Computed minimum direct gap, formation energy and effective electron mass of crystals that contain indium

This table collects calculated values of minimum direct gap, formation energy and effective electron mass for 12 crystals that contain indium. The calculations used PBEsol as implemented in ABINIT 10.8.3.

```
crystal	minimum direct gap (eV)	formation energy (eV/atom)	electron mass (mₑ)
ScAl2InN4 (R3m)	2.417	-1.069	0.563
YScInN3 (Imm2)	1.463	-1.237	0.381
Al2InAsP2 (P3m1)	1.062	-0.385	0.338
Na2ScInO4 (P-3m1)	1.295	-2.040	0.312
ScInO3 (R3m)	2.238	-2.549	0.294
AlInO3 (R-3c)	2.139	-2.289	0.283
In4SeS3 (Pm)	1.339	-0.518	0.231
Ga3InO6 (Cm)	1.895	-1.832	0.215
GaIn3O6 (R3)	1.449	-1.667	0.163
Al2InP2N (Imm2)	0.851	-0.533	0.156
Al2GaIn3P6 (P3m1)	0.794	-0.332	0.129
Al2InSb2As (I-4m2)	0.339	-0.162	0.044
```

At -0.162 eV/atom, the formation energy of Al2InSb2As is the highest in the table. At the other end stands ScInO3, with -2.549 eV/atom. Where the formation energy is higher, the minimum direct gap is usually smaller. One exception is ScAl2InN4. Its formation energy of -1.069 eV/atom exceeds the -2.040 eV/atom of Na2ScInO4, but its minimum direct gap (2.417 eV) is larger than that of Na2ScInO4 (1.295 eV). For the 5 crystals that contain oxygen, the mean formation energy is -2.075 eV/atom. It is -0.605 eV/atom for all other crystals.